### Calculated band gaps of crystals of space group I-42m that contain oxygen

Using GPAW 26.7.0 at the HSE06@PBE level, the band gaps were computed for 8 crystals of space group I-42m that contain oxygen, and the table below reports them. A prior relaxation with PBEsol provided the crystal structures on which these calculations are based. No calculation is needed for the mean atomic mass, since it follows from the formula alone.

```
crystal     mean atomic mass (u)  band gap (eV)
K3NbO8                        28          5.146
LaLuAl2O6                     46          5.621
SrMgHf2O6                     56          5.368
LiHf2SbO6                     58          2.756
Ba6SiGeO10                    60          4.928
NaLaHf2O6                     61          6.147
ZrHf3O8                       63          6.409
CsLuSn2O6                     64          2.384
```

Of the crystals in the table, ZrHf3O8 has the largest band gap, at 6.409 eV, and CsLuSn2O6 the smallest band gap, at 2.384 eV. The values for band gap and mean atomic mass appear unrelated in this table.